**Overview of band gaps in crystals of space group Pnma**

This table collects 8 crystals of space group Pnma. Their band gaps were calculated with ABINIT at the LDA level. Before these calculations, the crystal structures had been relaxed with PBEsol. No calculation was needed for the mean atomic mass, because it is set by the formula of each crystal.

| crystal | band gap (eV) | mean atomic mass (u) |
|---|---|---|
| Cs2S | 2.05 | 99.29 |
| CsPbBr3 | 2.66 | 115.96 |
| TiSi | 0.00 | 37.98 |
| TiB | 0.00 | 29.34 |
| MgH2 | 1.62 | 8.77 |
| TiCu | 0.00 | 55.71 |
| Rb2S | 1.85 | 67.67 |
| CsSrBr3 | 4.33 | 92.05 |

Averaged over the 3 crystals that contain titanium, the band gap is 0.00 eV. For the remaining crystals it is 2.50 eV. As a rule of thumb for this set, the larger the band gap, the higher the mean atomic mass, with some exceptions. An example that goes the other way: the band gap of MgH2 (1.62 eV) is larger than that of TiSi (0.00 eV), and still MgH2 has a lower mean atomic mass, 8.77 u compared with 37.98 u.